### Films that contain titanium: surface energy and work function

The surface energy and work function listed here for 12 films that contain titanium are calculated values (r2SCAN, VASP).

```
crystal	crystal structure	film	surface energy (J/m²)	work function (eV)
TiSe(11-20)	NiAs type	5.0 Å	0.9	3.9
TiPtGe2(010)	Pmc2_1	6.4 Å	1.4	4.8
TiRuO4(010)	Cmmm	9.9 Å	0.8	5.9
Ti2PdPtSi2(100)	Pmn2_1	7.6 Å	2.4	4.6
LaTiO3(100)	Pnma	11.2 Å	1.2	2.8
Ti2GaC(10-10)	P6_3/mmc	7.9 Å	2.7	3.9
Hf2TiN3(100)	P2_1/m	5.4 Å	2.8	3.9
TiTa4Mo5(110)	P4/mmm	6.8 Å	2.8	4.7
TiNbSi3Ge(100)	C2	8.4 Å	1.9	4.3
TiGe2(001)	Fddd	6.5 Å	1.7	4.1
HfTiN(010)	Cmmm	14.9 Å	2.8	3.6
TiAl(100)	P4/nmm	8.4 Å	1.6	3.8
```

Here the work function gives no clear indication of the surface energy.